Effective electron mass and band gap across crystals of 5 elements

This table covers 8 crystals of 5 elements. Their effective electron mass and band gap were calculated in SIESTA at the vdW-DF level. Prior to these calculations, each structure was relaxed using PBEsol. Mean atomic masses come from the chemical formulas, not from the calculations.

| crystal | structure | electron mass (mₑ) | mean atomic mass (u) | band gap (eV) |
|---|---|---|---|---|
| Ba3Sr2Ta2Nb2O15 | P3m1 | 0.823 | 57 | 3.2 |
| BaSr4Ta2Nb2O15 | P3m1 | 0.816 | 53 | 3.2 |
| Ba2Sr3Ta2Nb2O15 | P3m1 | 0.805 | 55 | 3.2 |
| KNaTaNbO6 | Pmmm | 0.407 | 43 | 1.9 |
| HfSi3GeSnN8 | Pm | 0.388 | 40 | 2.1 |
| YScAlInN4 | Pm | 0.370 | 41 | 1.1 |
| ScAlGaInO6 | R3 | 0.362 | 35 | 3.3 |
| Y2Sc3Al2InN8 | Pm | 0.359 | 37 | 0.8 |

In this set, the effective electron mass is largest for Ba3Sr2Ta2Nb2O15 (0.823 mₑ) and smallest for Y2Sc3Al2InN8 (0.359 mₑ). On the whole, entries whose mean atomic mass is higher also show a larger effective electron mass. Despite a mean atomic mass of 55 u, higher than the 53 u of BaSr4Ta2Nb2O15, Ba2Sr3Ta2Nb2O15 has an effective electron mass of 0.805 mₑ, which is smaller than the 0.816 mₑ of BaSr4Ta2Nb2O15. Averaged over the 3 entries that contain strontium, the effective electron mass is 0.815 mₑ. For the rest it is 0.377 mₑ.